Density of states near the Fermi level, volume per atom, density and Fermi velocity for a set of elemental crystals

We used VASP with HSE03 to calculate the density of states near the Fermi level, volume per atom, density and Fermi velocity of 7 elemental crystals. The table shows the values.

```
crystal	structure	DOS within 0.2 eV of the Fermi level (states/eV per atom)	volume per atom (Å³)	density (g/cm³)	mean Fermi velocity (×10⁵ m/s)
Cu	fcc	0.24	11.9	8.840	14.0
Cu	hcp	0.26	12.0	8.779	12.7
Cu	bcc	0.26	12.0	8.777	13.4
Li	fcc	0.44	20.4	0.564	9.0
Li	R-3m	0.43	20.5	0.563	8.8
Li	hcp	0.44	20.5	0.562	8.9
Li	bcc	0.42	20.6	0.560	9.6
```

Averaged over the 4 crystals that contain lithium, the density of states near the Fermi level is 0.43 states/eV per atom. The other crystals average 0.25 states/eV per atom. The Fermi velocity tends to be lower in crystals whose density of states near the Fermi level is higher. An exception is Li (fcc). Its density of states near the Fermi level is higher than that of Li (R-3m) (0.44 states/eV per atom against 0.43 states/eV per atom), but its Fermi velocity is higher: 9.0 ×10⁵ m/s against 8.8 ×10⁵ m/s.